# Calculated band gaps of crystals that contain scandium

For 7 crystals that contain scandium, the table gives the band gaps as calculated with LDA in SIESTA 5.4.2. The crystal structures had been relaxed beforehand with PBE+D3(BJ). The mean atomic mass comes from the formula, not from the calculations.

| crystal | structure | band gap (eV) | mean atomic mass (u) |
|---|---|---|---|
| ScAl2B3N6 | Amm2 | 1.72 | 18 |
| ScAl2AsP2 | P-6m2 | 0.17 | 39 |
| ScGa2AsP2 | P-6m2 | 0.00 | 54 |
| ScIn2AsP2 | P-6m2 | 0.00 | 69 |
| ScAgBr4 | P2/m | 1.23 | 79 |
| ScTl2AsP2 | P-6m2 | 0.00 | 98 |
| Sc2Bi2Te3Se3 | Cm | 0.35 | 113 |

The mean band gap is 0.04 eV for the 4 crystals that contain phosphorus and 1.10 eV for all others. No clear relation between mean atomic mass and band gap emerges from the table.